Net spin moments per atom calculated for crystals that contain titanium

We calculated the net spin moments per atom of 7 crystals that contain titanium with LDA, using SIESTA 5.4.2, and collect the results in the table below. The geometries underlying these results were relaxed with PBEsol in a preceding step. The column for the mean atomic mass contains values derived from the chemical formulae, not from the calculations.

| crystal | mean atomic mass (u) | net moment per atom (μB) |
|---|---|---|
| TiAg3 (Cu3Au type) | 93 | 0.50 |
| KTiSe2 (R3m) | 61 | 0.19 |
| Ti2Co2SiGe (P-6m2) | 52 | 0.34 |
| Ti2VFe3 (P-3m1) | 52 | 0.09 |
| HfTi2VS8 (P2/m) | 48 | 0.05 |
| HfTiMn2O6 (R3) | 43 | 0.00 |
| Ti4NbCrN6 (P-3m1) | 35 | 0.16 |

A larger net spin moment per atom is, for most of the crystals, accompanied by a higher mean atomic mass. Comparing Ti4NbCrN6 and HfTi2VS8 shows a deviation from this behaviour, since Ti4NbCrN6 combines a larger net spin moment per atom (0.16 μB against 0.05 μB) with a mean atomic mass that is lower (35 u against 48 u). Of all entries, the net spin moment per atom is largest for TiAg3, at 0.50 μB, and smallest for HfTiMn2O6, at 0.00 μB.